# Calculated distance to the site's neighbours and change in volume per atom of point defects in crystals that contain nitrogen

The following data cover 8 point defects in crystals that contain nitrogen. For each crystal they give the distance to the site's neighbours and change in volume per atom, calculated with MACE-MPA-0 in MACE 0.3.16.

```
crystal,crystal structure,defect,mean distance to neighbours (Å),change in volume (%)
AlGa2N3,P3m1,"Ti-doped, cell of 48 atoms",1.9468,0.3
AlGa5N6,P31m,16.7% C,1.9688,1.4
Li3N,P6/mmm,"Mg-doped, +1% biaxial strain in the (0001) plane, cell of 32 atoms",1.9736,0.8
GaN,zinc blende,"Pt-doped, cell of 54 atoms",2.0799,0.5
Sc3InN4,R-3m,6.25% C,2.2936,0.8
Ti3CN2,P-3m1,"S-doped, cell of 24 atoms",2.3170,4.5
Sc4In3N7,C2/m,16.7% Pb,2.4418,2.3
ZrHf2CN2,P3m1,"Bi-doped, cell of 24 atoms",2.4819,3.2
```

The change in volume per atom ranges from 0.3 % for Ti-doped AlGa2N3 to 4.5 % for S-doped Ti3CN2. The data show a tendency for the distance to the site's neighbours and the change in volume per atom to move together. A crystal with a larger distance to the site's neighbours mostly has a larger change in volume per atom. One exception concerns Pt-doped GaN and AlGa5N6 with 16.7% C. Of the two, Pt-doped GaN has the larger distance to the site's neighbours, at 2.0799 Å compared with 1.9688 Å. Its change in volume per atom of 0.5 % is nevertheless smaller than the 1.4 % found for AlGa5N6 with 16.7% C. Crystals that contain gallium number 3 in this table. Their mean change in volume per atom is 0.7 %, compared with 2.3 % for the others.